# Crystals that contain chromium: calculated maximum atomic spin moments

For 12 crystals that contain chromium, the maximum atomic spin moments given below were calculated with PBEsol using GPAW 26.7.0. Only the mean atomic mass is taken from the formula. The other values are calculated.

| crystal | structure | mean atomic mass (u) | max. spin moment of an atom (μB) |
|---|---|---|---|
| Cr4AlS8 | F-43m | 37.80 | 0.25 |
| Mg2CrB6 | P6/mmm | 18.39 | 1.19 |
| Ti2CrSiC4 | P3m1 | 27.98 | 1.69 |
| Cr3MoO8 | P2/m | 31.66 | 2.21 |
| CrCoBi2O6 | P4mm | 62.49 | 2.42 |
| Ti3CrCu2S8 | R-3m | 41.37 | 2.46 |
| Cr2CuO4 | spinel | 33.08 | 2.47 |
| MgCr4O8 | R-3m | 27.71 | 2.53 |
| TiCrCuSe4 | Ima2 | 68.47 | 2.63 |
| CrW2CO2 | Amm2 | 77.28 | 2.68 |
| CrFeTe2 | Pmmn | 90.76 | 2.75 |
| K2CrAgBr6 | Fm-3m | 71.75 | 2.77 |

The mean atomic mass and the maximum atomic spin moment tend to rise together: a higher mean atomic mass usually means a larger maximum atomic spin moment. The tendency does not hold for Cr4AlS8 and MgCr4O8. Although Cr4AlS8 has the higher mean atomic mass, 37.80 u compared with 27.71 u, its maximum atomic spin moment of 0.25 μB is smaller than the 2.53 μB of MgCr4O8. K2CrAgBr6 has the largest maximum atomic spin moment in the table, 2.77 μB, and Cr4AlS8 the smallest, 0.25 μB.